# Computed values of formation energy, maximum zone-centre phonon frequency without LO shift and lattice parameter b across crystals of space group P2/m that contain sulfur

This section reports calculated formation energy, maximum zone-centre phonon frequency without LO shift and lattice parameter b for 7 crystals of space group P2/m that contain sulfur. All values were obtained with MACE-MPA-0 as implemented in MACE 0.3.16.

| crystal | formation energy (eV/atom) | max. phonon at Γ, no LO shift (cm⁻¹) | b (Å) |
|---|---|---|---|
| TaNbS5 | -0.607 | 395.54 | 3.969 |
| ZnGaS2Cl | -0.575 | 364.54 | 3.473 |
| Ge4Te2SeS | -0.139 | 176.23 | 4.107 |
| CrCuWS4 | -0.424 | 414.19 | 3.333 |
| La4S3O3 | -2.716 | 377.11 | 3.942 |
| Sn4Te2SeS | -0.356 | 141.95 | 4.388 |
| Pb4Te2SeS | -0.484 | 150.21 | 4.489 |

The lattice parameter b ranges from 3.333 Å for CrCuWS4 to 4.489 Å for Pb4Te2SeS. Crystals with a larger lattice parameter b tend to have a lower maximum zone-centre phonon frequency without LO shift, although the relation is not strict.

The tendency does not hold for TaNbS5 and ZnGaS2Cl: with 3.969 Å the lattice parameter b of TaNbS5 is larger than the 3.473 Å of ZnGaS2Cl, while the maximum zone-centre phonon frequency without LO shift of TaNbS5, 395.54 cm⁻¹, is higher than that of ZnGaS2Cl, 364.54 cm⁻¹. Dividing the table into the 3 crystals that contain selenium and the remainder gives mean lattice parameters b of 4.328 Å and 3.679 Å, respectively.